**Point defects in crystals that contain zirconium: defect formation energy, maximum shift of a host atom and outward shift of the neighbours**

The following 20 point defects in crystals that contain zirconium were calculated with PBE+D3(BJ) in GPAW 26.7.0, and the table gives their defect formation energy, maximum shift of a host atom and outward shift of the neighbours.

```
crystal     crystal structure                                                                              defect  defect formation energy (eV)  max. shift of a host atom (Å)  mean outward shift of neighbours (Å)
ZrTiS4                  P-3m1                                                        Ti vacancy, cell of 23 atoms                         7.570                           0.10                                 −0.02
Zr2TeSeS2                P3m1                                                        Te vacancy, cell of 23 atoms                         1.565                           0.36                                  0.19
ZrHfS4                  P-3m1                                           S vacancy (site 3 of 4), cell of 35 atoms                         3.580                           0.33                                  0.31
ZrS2                CdI2 type                                                         S vacancy, cell of 26 atoms                         3.491                           0.32                                  0.32
ZrHfSe3S                 P3m1                                                        Hf vacancy, cell of 23 atoms                         7.162                           0.09                                 −0.05
ZrMo3S8                  Pmm2                                          Mo vacancy (site 2 of 3), cell of 23 atoms                         5.233                           0.11                                  0.07
ZrHfTi2S8                P3m1                                   Zr-on-Ti antisite (site 2 of 2), cell of 36 atoms                        −0.877                           0.10                                  0.09
ZrTiSe2S2                P3m1  S vacancy (next to 3 Ti), −3% biaxial strain in the (0001) plane, cell of 23 atoms                         3.257                           0.19                                  0.19
ZrBr3                P6_3/mcm                                                        Br vacancy, cell of 23 atoms                         1.784                           0.15                                  0.10
Zr2SeS3                  P3m1                                                        Se vacancy, cell of 23 atoms                         3.345                           0.06                                  0.05
ZrHf3Se3S5                 Pm                                           S vacancy (site 2 of 5), cell of 23 atoms                         4.299                           0.07                                  0.06
ZrSn2Se2S4               P3m1                                   S-on-Se antisite (next to 3 Sn), cell of 36 atoms                        −0.349                           0.03                                 −0.02
ZrHfTiSe6                P3m1                                          Se vacancy (site 6 of 6), cell of 35 atoms                         2.756                           0.27                                  0.25
ZrTi2S6                 P-3m1                                                 Zr-on-Ti antisite, cell of 36 atoms                        −0.742                           0.09                                  0.09
ZrHfSe4                 P-3m1                                                        Zr vacancy, cell of 23 atoms                         7.307                           0.07                                 −0.06
ZrWS4                   P-6m2                                                         W vacancy, cell of 23 atoms                         5.905                           0.10                                  0.08
ZrHfSeS3                 P3m1                                           S vacancy (site 2 of 3), cell of 23 atoms                         4.348                           0.07                                  0.07
ZrSnS4                  P-3m1                                                  S-on-Sn antisite, cell of 24 atoms                         2.818                           0.09                                 −0.09
Zr2WMoS8                 P3m1                                           S vacancy (site 6 of 8), cell of 35 atoms                         2.736                           0.26                                  0.10
ZrSnSe4                 P-3m1                                         Se vacancy (next to 3 Zr), cell of 23 atoms                         3.451                           0.08                                  0.08
```

The maximum shift of a host atom ranges from 0.03 Å for the S-on-Se antisite in ZrSn2Se2S4 to 0.36 Å for the Te vacancy in Zr2TeSeS2. Crystals with a larger outward shift of the neighbours tend to have a larger maximum shift of a host atom as well, though not in every case. A counterexample is the Se vacancy in Zr2SeS3 against the S-on-Sn antisite in ZrSnS4: its outward shift of the neighbours is larger (0.05 Å against −0.09 Å), but its maximum shift of a host atom of 0.06 Å is smaller than the 0.09 Å of the S-on-Sn antisite in ZrSnS4. Averaged over the 3 crystals that contain tin, the maximum shift of a host atom is 0.07 Å, against 0.16 Å for the remaining crystals.

The defects carry no charge, and the atoms added or removed are exchanged with the pure elements.